This table covers 10 crystals of space group C222. Their mean nearest-neighbour distance and density come from r2SCAN calculations run in VASP.

| crystal | mean nearest-neighbour distance (Å) | density (g/cm³) |
|---|---|---|
| Al5InP6 | 2.38 | 2.837 |
| Ti8CN3 | 2.06 | 4.720 |
| TiV3O8 | 1.91 | 4.149 |
| Si2GeO6 | 1.62 | 2.856 |
| Hf3TaSi8 | 2.59 | 8.387 |
| HfTi3O8 | 1.94 | 5.168 |
| NiAuSn8 | 2.72 | 8.342 |
| WMo2Si6 | 2.56 | 7.544 |
| Ge2BiSb3Te8 | 3.01 | 6.382 |
| AlGa2In2P5 | 2.41 | 4.086 |

The highest density in the table belongs to Hf3TaSi8, at 8.387 g/cm³, and the lowest to Al5InP6, at 2.837 g/cm³. In most pairs, the crystal with the larger mean nearest-neighbour distance also has the higher density. Al5InP6 and TiV3O8 run against this tendency: Al5InP6 has the larger mean nearest-neighbour distance (2.38 Å against 1.91 Å), yet its density is lower, 2.837 g/cm³ against 4.149 g/cm³. AlGa2In2P5 is a further exception. Its mean nearest-neighbour distance is larger than that of HfTi3O8 (2.41 Å against 1.94 Å), yet its density is lower than that of HfTi3O8 (4.086 g/cm³ against 5.168 g/cm³). For the rest of the table the mean density is 6.043 g/cm³, compared with 4.058 g/cm³ for the 3 crystals that contain oxygen.